We calculated the substitution energy, distance to the site's neighbours and density of states near the Fermi level of 6 cobalt-doped crystals. The method was PBEsol, and the program was VASP 6.6.1. The results are in the table.

```
crystal	crystal structure	defect	substitution energy (eV)	mean distance to neighbours (Å)	DOS within 0.4 eV of the Fermi level (states/eV per atom)
Al5Cu	Cmmm	Co-doped, cell of 36 atoms	-0.57	2.7002	0.4
IrRu5	R32	Co-doped, cell of 24 atoms	0.58	2.6351	0.9
YIr2	cubic Laves	Co-doped, cell of 24 atoms	0.63	2.5775	0.8
NbPt4MoSi6	Pm	Co-doped, cell of 24 atoms	0.96	2.3488	0.3
NiAs2	Pnnm	Co-doped, cell of 24 atoms	-0.22	2.3214	0.3
TiCrN2	P4/mmm	Co-doped, cell of 32 atoms	1.36	2.1156	0.4
```

A larger distance to the site's neighbours generally went with a lower substitution energy. This was a tendency, not a strict rule. An exception appeared with Co-doped YIr2. Its distance to the site's neighbours of 2.5775 Å exceeded the 2.3214 Å of Co-doped NiAs2. Its substitution energy of 0.63 eV was nonetheless higher than that of Co-doped NiAs2, which was −0.22 eV. Co-doped Al5Cu had the largest distance to the site's neighbours in the table, 2.7002 Å. Co-doped TiCrN2 had the smallest, 2.1156 Å.

All defects were neutral. Atoms were exchanged with the pure elements to get the energies.